Table of density of states near the Fermi level and substitution energy for silver-doped crystals

I computed the density of states near the Fermi level and substitution energy of 17 silver-doped crystals at the PBEsol level with VASP, and the table below summarizes the values.

| crystal | crystal structure | defect | DOS within 0.4 eV of the Fermi level (states/eV per atom) | substitution energy (eV) |
|---|---|---|---|---|
| HfTiB4 | P6/mmm | Ag-doped, cell of 24 atoms | 0.166 | 6.57 |
| AlCu | C2/m | Ag-doped, cell of 30 atoms | 0.195 | 0.58 |
| Li4MgHg2Ge | R3m | Ag-doped, cell of 32 atoms | 0.246 | 0.33 |
| Cu | fcc | Ag-doped, cell of 27 atoms | 0.282 | 0.45 |
| TlCu2Te2 | I4/mmm | Ag-doped, cell of 25 atoms | 0.351 | 0.16 |
| Mg5Zn | P2/m | Ag-doped, cell of 24 atoms | 0.363 | -0.33 |
| GaInPt | half-Heusler | Ag-doped, cell of 24 atoms | 0.398 | 0.89 |
| CuAu5Sn6 | C2/m | Ag-doped, cell of 36 atoms | 0.398 | 0.41 |
| MgIn2 | I4/mmm | Ag-doped, cell of 27 atoms | 0.434 | 0.19 |
| Al4CuRu | I422 | Ag-doped, cell of 24 atoms | 0.443 | 1.71 |
| LaInAu | P-62m | Ag-doped, cell of 27 atoms | 0.563 | 0.81 |
| TiPtSi2 | Pm | Ag-doped, cell of 32 atoms | 0.590 | 1.74 |
| CaHg | CsCl type | Ag-doped, cell of 32 atoms | 0.595 | 0.70 |
| CaPd5 | P6/mmm | Ag-doped, cell of 36 atoms | 0.802 | 0.22 |
| ZrNi2 | cubic Laves | Ag-doped, cell of 24 atoms | 1.033 | 1.31 |
| ZrTiCu2 | Cm | Ag-doped, cell of 24 atoms | 1.084 | 0.40 |
| PtRu | R-3m | Ag-doped, +1% biaxial strain in the (0001) plane, cell of 32 atoms | 1.251 | 0.33 |

Within this set, the density of states near the Fermi level and the substitution energy vary without any evident connection. Of the crystals in the table, Ag-doped PtRu has the highest density of states near the Fermi level (1.251 states/eV per atom) and Ag-doped HfTiB4 the lowest (0.166 states/eV per atom). All defects considered here are neutral. I give their energies for atoms exchanged with the pure elements.